Change in volume per atom, substitution energy and distance to the site's neighbours of carbon-doped crystals

The table lists the change in volume per atom, substitution energy and distance to the site's neighbours of 13 carbon-doped crystals. All values were calculated with SevenNet-0 in SevenNet.

| crystal | crystal structure | defect | change in volume (%) | substitution energy (eV) | mean distance to neighbours (Å) |
|---|---|---|---|---|---|
| La2PN | R-3m | C-doped, +1% biaxial strain in the (0001) plane, cell of 28 atoms | 0.5 | 2.9 | 2.74 |
| Y2Sc3N5 | Immm | C-doped, cell of 30 atoms | 0.9 | 3.2 | 2.34 |
| ZrHfN2 | P-6m2 | C-doped, cell of 36 atoms | 0.4 | 1.6 | 2.29 |
| YSc2AlN4 | Pmmm | C-doped, cell of 32 atoms | 0.7 | 3.2 | 2.22 |
| GaSb | zinc blende | C-doped, cell of 32 atoms | −3.7 | 3.4 | 2.21 |
| AlIn5N6 | P3m1 | C-doped, cell of 36 atoms | 0.7 | 2.4 | 2.18 |
| AlGaIn5N7 | R3m | C-doped, cell of 42 atoms | 0.5 | 2.5 | 2.18 |
| Sn3N4 | P6_3/m | C-doped, cell of 28 atoms | 0.9 | 2.4 | 2.11 |
| Fe23B6 | Fm-3m | C-doped, cell of 29 atoms | −0.6 | 0.9 | 2.08 |
| Zr3Ge3N8 | R3 | C-doped, cell of 28 atoms | −0.1 | 1.6 | 1.97 |
| Al2B3As5 | R3m | C-doped, cell of 30 atoms | −4.9 | 1.6 | 1.77 |
| ZrB2 | P6/mmm | C-doped, cell of 24 atoms | −1.1 | 1.6 | 1.77 |
| YB4 | P4/mbm | C-doped, cell of 40 atoms | −0.4 | 1.3 | 1.74 |

The distance to the site's neighbours ranges from 1.74 Å for C-doped YB4 to 2.74 Å for C-doped La2PN. The distance to the site's neighbours and the substitution energy tend to rise together. A larger distance to the site's neighbours is mostly found with a higher substitution energy. C-doped ZrHfN2 is an exception. Its distance to the site's neighbours is larger than that of C-doped AlGaIn5N7 (2.29 Å against 2.18 Å). Yet its substitution energy, 1.6 eV, is lower than that of C-doped AlGaIn5N7, 2.5 eV. The tendency is likewise broken by C-doped La2PN and C-doped GaSb. For C-doped La2PN, a distance to the site's neighbours of 2.74 Å is obtained. For C-doped GaSb, 2.21 Å is obtained. So C-doped La2PN has the larger distance to the site's neighbours. Its substitution energy of 2.9 eV is still lower than that of C-doped GaSb (3.4 eV). Compare C-doped Sn3N4 and C-doped Fe23B6. Their distance to the site's neighbours is close (2.11 Å, 2.08 Å). Their substitution energy clearly differs (2.4 eV, 0.9 eV). If only the 4 crystals that contain boron are taken, the mean distance to the site's neighbours is 1.84 Å. For the others, the mean is 2.25 Å.

The defects are neutral. Their energies are given for atoms exchanged with the pure elements.